Tabulated defect formation energy, outward shift of the neighbours and maximum shift of a host atom of point defects in crystals that contain gallium

Listed below are 15 point defects in crystals that contain gallium together with their defect formation energy, outward shift of the neighbours and maximum shift of a host atom. These values were obtained from MACE-MPA-0+D3(BJ) calculations in MACE 0.3.16.

```
crystal,crystal structure,defect,defect formation energy (eV),mean outward shift of neighbours (Å),max. shift of a host atom (Å)
GaInTe2,P-6m2,"In vacancy, cell of 31 atoms",1.61,-0.62,1.03
Ga3InTe2Se2,P3m1,"Te vacancy (next to 3 Ga), cell of 31 atoms",2.29,-0.43,0.44
Al2GaInN4,Pmm2,"Ga vacancy, cell of 31 atoms",7.52,0.13,0.20
GaSe,R3m,"Se vacancy (site 2 of 2), cell of 51 atoms",2.64,-0.45,0.50
GaInSeS,P-6m2,"Ga vacancy, cell of 31 atoms",2.62,0.18,1.00
AlGa2As3,P3m1,"Ga vacancy (site 1 of 2), cell of 23 atoms",2.77,-0.30,0.33
GaInO3,R3c,"In vacancy, cell of 39 atoms",7.80,0.14,0.18
GaInS2,P-6m2,"In vacancy, cell of 31 atoms",2.75,-0.76,1.34
GaIn3As3P,R3m,"Ga vacancy, cell of 31 atoms",2.42,-0.15,0.56
Ga4SbAs2P,Pmm2,"Sb-on-As antisite (site 2 of 2), cell of 32 atoms",0.57,0.13,0.16
Al3Ga2InAs6,Pm,"As vacancy (site 5 of 6), cell of 23 atoms",1.99,-0.41,0.63
AlGaSbAs,R3m,"As-on-Ga antisite, +0.8% biaxial strain in the (0001) plane, cell of 28 atoms",1.17,0.06,0.07
AlGaS3,R3c,"S-on-Al antisite, cell of 40 atoms",4.49,0.07,0.20
Ga4Se3S,P3m1,"Ga vacancy (site 1 of 4), cell of 31 atoms",2.47,-0.56,1.10
AlGa5P3N3,P3m1,"Ga vacancy (site 3 of 5), cell of 47 atoms",2.96,0.07,0.21
```

At 0.18 Å, the outward shift of the neighbours of the Ga vacancy in GaInSeS is the largest in this set. That of the In vacancy in GaInS2, at -0.76 Å, is the smallest. The maximum shift of a host atom tends to decrease as the outward shift of the neighbours increases. Crystals whose outward shift of the neighbours is larger mostly show a smaller maximum shift of a host atom. The tendency is not followed by the Ga vacancy in GaInSeS and the As-on-Ga antisite in AlGaSbAs. Here the Ga vacancy in GaInSeS has the larger outward shift of the neighbours, 0.18 Å compared with 0.06 Å, while its maximum shift of a host atom of 1.00 Å is larger than the value of 0.07 Å for the As-on-Ga antisite in AlGaSbAs. The defects are neutral, and their energies refer to atoms exchanged with the pure elements.